The table lists distance to the site's neighbours, gap between filled and empty levels and change in volume per atom for 11 point defects in crystals that contain fluorine. I calculated all values with PBEsol in Quantum ESPRESSO.

| crystal | crystal structure | defect | mean distance to neighbours (Å) | gap between filled and empty levels (eV) | change in volume (%) |
|---|---|---|---|---|---|
| NaAsF6 | R-3 | K-doped, cell of 32 atoms | 2.578 | 5.0 | 4.00 |
| LiHF2 | R-3m | S-doped, cell of 32 atoms | 1.475 | 0.0 | 7.50 |
| MgF2 | rutile | 25% O, −2.4% biaxial strain in the (001) plane | 2.011 | 0.5 | 1.45 |
| Rb2Zr3OF12 | R-3m | Cs-doped, cell of 36 atoms | 2.939 | 5.7 | 1.75 |
| Al2GaF9 | Cmmm | Cl-doped, cell of 24 atoms | 2.182 | 4.3 | 4.47 |
| NaF | rock salt | K-doped, cell of 32 atoms | 2.477 | 6.1 | 3.41 |
| Rb2NiF6 | Fm-3m | 16.7% O | 1.729 | 0.0 | -0.23 |
| KBe2BO3F2 | R32 | N-doped, cell of 36 atoms | 1.436 | 1.5 | 0.56 |
| CsCdF3 | cubic perovskite | 25% Al | 1.851 | 0.0 | -1.60 |
| RbF | rock salt | Cl-doped, cell of 32 atoms | 3.030 | 5.4 | 3.93 |
| AlTlF4 | P4/mmm | 12.5% O | 1.898 | 0.0 | -1.66 |

Crystals with a larger gap between filled and empty levels mostly have a larger distance to the site's neighbours too. N-doped KBe2BO3F2 and AlTlF4 with 12.5% O go against this. N-doped KBe2BO3F2 has the larger gap between filled and empty levels (1.5 eV against 0.0 eV), yet its distance to the site's neighbours is smaller: 1.436 Å against 1.898 Å.